## A table of cobalt vacancies with their maximum shift of a host atom and outward shift of the neighbours

The following table gives the calculated maximum shift of a host atom and outward shift of the neighbours for each of 11 cobalt vacancies. All values were obtained with PBE in VASP 6.6.1.

```
crystal   crystal structure                        defect  max. shift of a host atom (Å)  mean outward shift of neighbours (Å)
CoPd                   R-3m  Co vacancy, cell of 31 atoms                           0.09                                  0.02
EuAl9Co2             P6/mmm  Co vacancy, cell of 23 atoms                           0.14                                 −0.01
MnCoF4                 Cmm2  Co vacancy, cell of 23 atoms                           0.35                                  0.26
CoCO3                  R-3c  Co vacancy, cell of 39 atoms                           0.23                                  0.19
Cd3CoS4                Amm2  Co vacancy, cell of 31 atoms                           0.52                                  0.25
Fe3Co2Ni               Cmmm  Co vacancy, cell of 23 atoms                           0.16                                 −0.04
CoPd3            Cu3Au type  Co vacancy, cell of 31 atoms                           0.00                                  0.00
KCoO2                 I-42d  Co vacancy, cell of 31 atoms                           0.43                                  0.33
BeCo2O3                Imm2  Co vacancy, cell of 29 atoms                           0.17                                  0.11
CoPdO2                 R-3m  Co vacancy, cell of 27 atoms                           0.11                                  0.11
BeCo              CsCl type  Co vacancy, cell of 31 atoms                           0.04                                 −0.03
```

The outward shift of the neighbours ranges from −0.04 Å for the Co vacancy in Fe3Co2Ni to 0.33 Å for the Co vacancy in KCoO2. In most cases, the crystals whose maximum shift of a host atom is larger are also those whose outward shift of the neighbours is larger. The tendency does not hold in every case. Compare the Co vacancy in Fe3Co2Ni and the Co vacancy in CoPd: the former has the larger maximum shift of a host atom (0.16 Å against 0.09 Å), but its outward shift of the neighbours is smaller (−0.04 Å against 0.02 Å). If we separate the 4 crystals that contain oxygen from the rest, we find a mean outward shift of the neighbours of 0.18 Å for them and of 0.06 Å for the others.